Formation energy, density and volume per atom of crystals of space group Pmma

The formation energy, density and volume per atom in the following table were computed in SIESTA with WC, for 11 crystals of space group Pmma. The mean atomic mass needs no calculation of this kind, since it follows from the formula of each crystal.

| crystal | formation energy (eV/atom) | density (g/cm³) | volume per atom (Å³) | mean atomic mass (u) |
|---|---|---|---|---|
| TiWO4 | −2.51 | 7.2 | 11.34 | 49.28 |
| HfWO5 | −2.83 | 8.4 | 12.51 | 63.19 |
| HfTiSiGe | −0.50 | 8.2 | 16.53 | 81.77 |
| ZrTiGe2 | −0.59 | 6.8 | 17.45 | 71.09 |
| Ca2SO | −2.49 | 3.0 | 17.96 | 32.05 |
| Sr2SO | −2.47 | 4.3 | 21.51 | 55.82 |
| Pb2SO | −0.71 | 8.9 | 21.52 | 115.61 |
| Ba2SO | −2.43 | 5.3 | 25.40 | 80.68 |
| AsTe2I | −0.09 | 6.0 | 31.53 | 114.26 |
| HgTe2I | −0.20 | 7.5 | 32.19 | 145.67 |
| SbTe2I | −0.18 | 6.0 | 35.07 | 125.97 |

Of all the crystals here, SbTe2I has the largest volume per atom (35.07 Å³), while TiWO4 has the smallest (11.34 Å³). As a rule, a higher mean atomic mass goes with a larger volume per atom in this table, with some exceptions. HfWO5 and Ca2SO go against this. The mean atomic mass of HfWO5 is higher (63.19 u against 32.05 u), but its volume per atom is smaller than that of Ca2SO (12.51 Å³ against 17.96 Å³). The volume per atom rises steadily along the series Ca2SO 17.96 Å³, Sr2SO 21.51 Å³, Ba2SO 25.40 Å³, in which one element descends its group of the periodic table. If you separate the 3 crystals that contain tellurium from the others, the mean volume per atom comes to 32.93 Å³ for them and 18.03 Å³ for the rest.